This table contains 14 crystals of space group P6/mmm that contain tungsten with their density and volume per atom, calculated with PBE in the unnamed plane-wave code. The mean atomic mass listed for each crystal follows directly from its formula.

\begin{tabular}{lrrr}
\hline
crystal & density (g/cm³) & volume per atom (Å³) & mean atomic mass (u) \\
\hline
Cs2W3Sn & 4.8 & 53.6 & 156.01 \\
WTe3Cl2 & 4.9 & 35.9 & 106.26 \\
WSiB3 & 6.6 & 12.3 & 48.87 \\
Sc2W & 7.5 & 20.1 & 91.25 \\
RbW2 & 7.9 & 31.8 & 151.05 \\
WS2 & 8.5 & 16.2 & 82.65 \\
WSi2 & 9.4 & 14.2 & 80.00 \\
MnWB4 & 9.5 & 8.2 & 47.00 \\
W4Ge & 11.0 & 24.5 & 161.60 \\
Cr2W & 11.7 & 13.6 & 95.94 \\
WC2 & 12.8 & 9.0 & 69.29 \\
W2Si & 12.8 & 17.1 & 131.92 \\
W2I & 13.7 & 20.0 & 164.86 \\
CdW2 & 15.2 & 17.5 & 160.03 \\
\hline
\end{tabular}

Of all entries, Cs2W3Sn has the largest volume per atom, at 53.6 Å³, and MnWB4 the smallest, at 8.2 Å³. Crystals with a higher mean atomic mass tend to have a larger volume per atom. W2I and WTe3Cl2 do not follow this tendency. The mean atomic mass of W2I is higher (164.86 u vs. 106.26 u), yet its volume per atom is smaller than that of WTe3Cl2 (20.0 Å³ vs. 35.9 Å³).